The table lists the change in volume per atom and distance to the site's neighbours of 11 point defects in crystals that contain boron, calculated with PBEsol in VASP 6.6.1.

| crystal | crystal structure | defect | change in volume (%) | mean distance to neighbours (Å) |
|---|---|---|---|---|
| YNi2B2C | I4/mmm | La-doped, cell of 30 atoms | 1.58 | 2.594 |
| V5SiB2 | I4/mcm | 5% Nb | 1.68 | 2.559 |
| GaBP2 | R3m | 14.3% Cd | 0.84 | 2.399 |
| Re7B3 | P6_3mc | 3.57% W | 0.22 | 2.278 |
| Fe2CoNiB4 | Pm | 12.5% Ga | 1.53 | 2.243 |
| AlGaB2N4 | R3m | Cd-doped, cell of 32 atoms | 1.92 | 2.076 |
| LaB6 | Pm-3m | 8.33% Al | 10.72 | 2.025 |
| WB2 | P6_3/mmc | 12.5% O | 4.91 | 1.943 |
| Ga2B3N5 | Cm | Al-doped, cell of 30 atoms | −0.55 | 1.848 |
| Li3BN2 | P4_2/mnm | Si-doped, cell of 24 atoms | 5.43 | 1.641 |
| B4AsPN2 | P1 | 25% C | 1.17 | 1.537 |

With 2.594 Å, La-doped YNi2B2C has the largest distance to the site's neighbours of all entries, whereas the distance to the site's neighbours of B4AsPN2 with 25% C, 1.537 Å, is the smallest. A comparison of the distance to the site's neighbours and change in volume per atom columns reveals no consistent trend. The 4 crystals that contain nitrogen have a mean distance to the site's neighbours of 1.776 Å, compared with 2.292 Å for the others.